# Computed bulk modulus, elastic constant C11 and Young's modulus of selected crystals of space group R3m

This table contains 9 crystals of space group R3m together with their bulk modulus, elastic constant C11 and Young's modulus, each calculated with PET-OMat-S+D3(BJ) as implemented in UPET. It cannot be concluded from these calculations that all of the crystals can be made. Some have not been realized outside computation.

| crystal | bulk modulus (GPa) | C11 (GPa) | Young's modulus (GPa) |
|---|---|---|---|
| Cs4CdAsP | 13.0 | 22.1 | 17 |
| Mg2AsI | 25.6 | 58.7 | 25 |
| Mg2AsBr | 29.1 | 61.8 | 27 |
| Cd2AsBr | 28.4 | 63.8 | 23 |
| Mg2AsCl | 29.9 | 73.3 | 24 |
| Al6GaSbAs6 | 67.5 | 122.8 | 95 |
| GaAlAs2 | 69.8 | 130.8 | 101 |
| MoSeS | 59.8 | 195.0 | 90 |
| Zr2Pt2SiGe | 161.1 | 251.4 | 167 |

With some exceptions, the crystals with a higher bulk modulus are also those with a higher elastic constant C11. Mg2AsBr and Cd2AsBr do not follow this trend. Mg2AsBr has the higher bulk modulus (29.1 GPa against 28.4 GPa), but its elastic constant C11 is lower (61.8 GPa against 63.8 GPa). Descending the group in the series Mg2AsCl 29.9 GPa, Mg2AsBr 29.1 GPa, Mg2AsI 25.6 GPa lowers the bulk modulus at every step. Of the crystals in the table, Zr2Pt2SiGe has the highest bulk modulus (161.1 GPa) and Cs4CdAsP the lowest bulk modulus (13.0 GPa). Averaged over the 3 crystals that contain magnesium, the bulk modulus is 28.2 GPa, while the other crystals give a mean of 66.6 GPa.